Point defects in crystals that contain selenium, computed maximum shift of a host atom and gap between filled and empty levels

This entry records calculated maximum shift of a host atom and gap between filled and empty levels for 8 point defects in crystals that contain selenium. All values were obtained with r2SCAN+rVV10 as implemented in the unnamed plane-wave code.

| crystal | crystal structure | defect | max. shift of a host atom (Å) | gap between filled and empty levels (eV) |
|---|---|---|---|---|
| GaIn3Se4 | P3m1 | O interstitial, cell of 33 atoms | 0.4 | 0.98 |
| GeSe | Pnma | Ge-on-Se antisite, cell of 32 atoms | 0.2 | 0.24 |
| WMoSe2S2 | P3m1 | O interstitial, cell of 37 atoms | 1.7 | 0.23 |
| Ge4SnTe4Se | R3m | Sn interstitial, cell of 31 atoms | 1.8 | 0.14 |
| GaInTeSe | – | In vacancy, sheet, cell of 35 atoms | 1.5 | 0.00 |
| GaCuHg2Se4 | I-42m | Cu-on-Ga antisite, cell of 32 atoms | 0.1 | 0.00 |
| Tl3AsSe3 | R3m | Tl interstitial, cell of 29 atoms | 0.7 | 0.00 |
| LiAsSe2 | C2/m | Li interstitial, cell of 33 atoms | 0.3 | 0.00 |

The maximum shift of a host atom and the gap between filled and empty levels do not appear to be related in any clear way here.